**Results for crystals that contain bismuth: density of states near the Fermi level and mean nearest-neighbour distance**

Values of density of states near the Fermi level and mean nearest-neighbour distance for 8 crystals that contain bismuth are given below. They were calculated with GPAW at the PBE level. The mean atomic mass is not a calculated result. It follows from the formula.

| crystal | structure | DOS within 0.2 eV of the Fermi level (states/eV per atom) | mean nearest-neighbour distance (Å) | mean atomic mass (u) |
|---|---|---|---|---|
| Au3Bi2 | P-3m1 | 0.49 | 2.88 | 201.77 |
| InIrBi | half-Heusler | 0.46 | 2.84 | 172.01 |
| SrHgBi | P6_3/mmc | 0.47 | 3.28 | 165.73 |
| Ba3Ca2Bi3 | P-4m2 | 0.65 | 3.53 | 139.89 |
| Zn2PbBi | Pm | 0.41 | 2.83 | 136.73 |
| Li2CuBi | Heusler | 0.35 | 2.83 | 71.60 |
| KBiO3 | cubic perovskite | 0.40 | 2.31 | 59.21 |
| Li2NbBiS6 | R3 | 0.62 | 2.46 | 50.81 |

The mean atomic mass and the mean nearest-neighbour distance tend to increase together in this table. An exception: Au3Bi2 has a higher mean atomic mass than Ba3Ca2Bi3 (201.77 u against 139.89 u), yet its mean nearest-neighbour distance of 2.88 Å is smaller than the 3.53 Å of Ba3Ca2Bi3. For Ba3Ca2Bi3 the mean nearest-neighbour distance is 3.53 Å, the largest value here. For KBiO3 it is 2.31 Å, the smallest value.